Calculations with PBEsol in VASP provide the density of states near the Fermi level, mean nearest-neighbour distance and work function of the 12 films with (001) faces shown in the table below.

| crystal | crystal structure | film | DOS within 0.2 eV of the Fermi level (states/eV per atom) | mean nearest-neighbour distance (Å) | work function (eV) |
|---|---|---|---|---|---|
| Pd(001) | fcc | 9.8 Å | 2.069 | 2.720 | 5.22 |
| FeCo4(001) | C2/m | 10.5 Å | 1.065 | 2.381 | 4.66 |
| AlNiRu(001) | Cmcm | 9.4 Å | 1.060 | 2.503 | 4.75 |
| Ti3Sn2Sb2(001) | C2/m | 16.1 Å | 0.822 | 2.721 | 4.12 |
| TiCu2(001) | Cmcm | 4.4 Å | 0.801 | 2.508 | 4.57 |
| W(001) | – | 14 Å, W at the surface | 0.733 | 2.682 | 4.23 |
| WP(001) | Pnma | 9.3 Å | 0.544 | 2.437 | 4.89 |
| AuSn2(001) | I4/mmm | 6.5 Å | 0.505 | 2.959 | 4.45 |
| Co3NiSi4(001) | – | 9 Å, Ni at the surface | 0.469 | 2.288 | 4.75 |
| NiSi(001) | Pmmn | 18.7 Å | 0.355 | 2.331 | 4.62 |
| SbTe2I(001) | Pmma | 5.7 Å | 0.353 | 2.971 | 5.15 |
| GdN(001) | rock salt | 9.8 Å | 0.023 | 2.338 | 2.74 |

Within this set of crystals, the density of states near the Fermi level does not appear to depend on the work function in any systematic way. Pd(001) and SbTe2I(001) have nearly the same work function, 5.22 eV and 5.15 eV, yet clearly different values of density of states near the Fermi level, 2.069 states/eV per atom and 0.353 states/eV per atom. The work function ranges from 2.74 eV for GdN(001) to 5.22 eV for Pd(001).